## Status of the transverse speed of sound, mean nearest-neighbour distance and Poisson's ratio calculations for crystals of three elements

This report covers 6 crystals of three elements. For each of them I calculated the transverse speed of sound, mean nearest-neighbour distance and Poisson's ratio with PBE in CP2K 2026.2, and the table gives the values.

```
crystal,structure,transverse speed of sound (km/s),mean nearest-neighbour distance (Å),Poisson's ratio
GeSnO4,I-4m2,3.18,1.9578,0.318
BiVO4,P2/m,2.72,1.9630,0.348
ZnGa2Se4,I-4,2.22,2.4706,0.236
Rb2WCl6,Fm-3m,1.25,2.6577,0.286
AlGaBi2,R3m,1.83,2.7903,0.263
ZrZn2Al,P4/mmm,3.32,2.8623,0.222
```

ZrZn2Al comes out with the largest mean nearest-neighbour distance in the table, 2.8623 Å, while the smallest mean nearest-neighbour distance, 1.9578 Å, belongs to GeSnO4. I see a general tendency for a larger mean nearest-neighbour distance to go with a lower Poisson's ratio. The trend fails for BiVO4 and GeSnO4. BiVO4 leads in mean nearest-neighbour distance, 1.9630 Å to 1.9578 Å, and yet its Poisson's ratio of 0.348 is higher than the 0.318 of GeSnO4.